For 6 crystals that contain rhodium, the table shows the density of states near the Fermi level, degree of spin polarisation near the Fermi level and net spin moment per atom. These were obtained from LDA calculations in FLEUR. These calculations start from structures relaxed with PBE.

| crystal | structure | DOS within 0.2 eV of the Fermi level (states/eV per atom) | degree of spin polarisation (%) | net moment per atom (μB) |
|---|---|---|---|---|
| Co2Rh | CdI2 type | 1.45 | 24 | 1.3 |
| CoRh | WC type | 1.41 | 2 | 1.1 |
| Al4CoRhIr2 | P4/mmm | 0.33 | 7 | 0.0 |
| Co2NiRh | P3m1 | 1.31 | 27 | 1.1 |
| MnCd2Rh | Heusler | 0.64 | 32 | 0.9 |
| Sr2RhO4 | I4/mmm | 0.68 | 6 | 0.0 |

The density of states near the Fermi level and the net spin moment per atom tend to rise together. Where the density of states near the Fermi level is higher, the net spin moment per atom is mostly larger too. Compare Sr2RhO4 with MnCd2Rh. The density of states near the Fermi level is higher for Sr2RhO4 (0.68 states/eV per atom) than for MnCd2Rh (0.64 states/eV per atom). Still, the net spin moment per atom of Sr2RhO4 is smaller, at 0.0 μB against 0.9 μB. The density of states near the Fermi level ranges from 0.33 states/eV per atom for Al4CoRhIr2 to 1.45 states/eV per atom for Co2Rh.